Computed density of states near the Fermi level and outward shift of the neighbours: point defects in crystals that contain germanium

The table lists density of states near the Fermi level and outward shift of the neighbours for 18 point defects in crystals that contain germanium, calculated with PBE in VASP 6.6.1.

```
crystal     crystal structure                                                                                       defect  DOS within 0.4 eV of the Fermi level (states/eV per atom)  mean outward shift of neighbours (Å)
W3Si5Ge                    Cm                                                   Si vacancy (site 3 of 5), cell of 26 atoms                                                        0.3                                -0.028
Si2GeC                    R3m  Ge-on-Si antisite (4-fold site), +0.5% biaxial strain in the (0001) plane, cell of 28 atoms                                                        0.2                                 0.056
Si5Ge2SnC4                 Cm                                                   Si vacancy (site 1 of 5), cell of 23 atoms                                                        0.2                                 0.812
Ti2SiGe                  Pmmm                                                          Ti-on-Si antisite, cell of 32 atoms                                                        0.8                                -0.008
MoSiGe                   I4mm                                                          Ge-on-Mo antisite, cell of 27 atoms                                                        0.3                                 0.067
GeSn2C                  P-4m2                                                          Sn-on-Ge antisite, cell of 32 atoms                                                        0.2                                 0.124
PdPtGe                     Pm                                                   Pt vacancy (site 1 of 3), cell of 26 atoms                                                        0.2                                 0.002
GeSn                     P3m1                                                  Sn vacancy (next to 4 Sn), cell of 31 atoms                                                        0.3                                -0.562
Si8GeC7                    Pm                                                    C vacancy (site 1 of 7), cell of 31 atoms                                                        0.1                                -0.083
GeSb2Te4                 R-3m                                  Ge-on-Te antisite (next to 3 Sb and 3 Te), cell of 28 atoms                                                        0.4                                -0.164
WMo3Si4Ge4               P4mm                                   Si vacancy (next to 4 Ge, 5 Mo and 1 Si), cell of 23 atoms                                                        0.4                                -0.018
W4Si7Ge                  Amm2                                                   Si vacancy (site 1 of 5), cell of 23 atoms                                                        0.3                                -0.033
SiGeSn2                  P3m1                                         Sn vacancy (next to 1 Ge and 3 Sn), cell of 35 atoms                                                        0.3                                -0.553
ZrTi3Si3Ge                 Pm                                                          Ti-on-Zr antisite, cell of 32 atoms                                                        0.4                                -0.049
WSiGe2O8                 Immm                                                           W-on-Ge antisite, cell of 24 atoms                                                        0.3                                 0.052
SiGe2Sn                  P3m1                                           Ge-on-Sn antisite (next to 4 Ge), cell of 32 atoms                                                        0.1                                -0.118
Si3Ge5Sn2                 R3m                                           Si-on-Sn antisite (next to 4 Ge), cell of 30 atoms                                                        0.1                                -0.181
Ti4Si3Ge                 Fmmm                                                   Ti vacancy (site 1 of 2), cell of 31 atoms                                                        0.7                                -0.025
```

In this table the density of states near the Fermi level and the outward shift of the neighbours show no clear relation. 4 crystals here contain carbon. Their outward shift of the neighbours averages 0.227 Å, against -0.116 Å for the others. Of all crystals here, the Si vacancy in Si5Ge2SnC4 has the largest outward shift of the neighbours and the Sn vacancy in GeSn the smallest.